## Calculated degree of spin polarisation near the Fermi level and net spin moment per atom for crystals that contain molybdenum

For this comparison I took 7 crystals that contain molybdenum and calculated their degree of spin polarisation near the Fermi level and net spin moment per atom with revPBE, using VASP 6.6.1. The structures themselves come from an earlier relaxation with PBE.

```
crystal,degree of spin polarisation (%),net moment per atom (μB)
Ba2MoPbO6 (P4/mmm),59.96,0.1
FeMoPbP (Pm),30.70,0.2
FeMoSbP (Pm),17.44,0.3
MnGa2Mo (P2_1/m),9.78,0.6
FeMoBiP (Pm),8.55,0.3
MnMoSi2 (P2_1),1.90,0.5
MnMoGe2 (P2_1),1.01,0.6
```

I see a general tendency for the degree of spin polarisation near the Fermi level to be lower when the net spin moment per atom is larger. It is a tendency, not a law. The tendency does not hold for MnGa2Mo compared with MnMoSi2. Although the net spin moment per atom of MnGa2Mo is larger (0.6 μB against 0.5 μB), its degree of spin polarisation near the Fermi level, 9.78 %, is higher than the 1.90 % of MnMoSi2. The 3 crystals that contain manganese average 0.6 μB in net spin moment per atom. The remaining ones average 0.2 μB.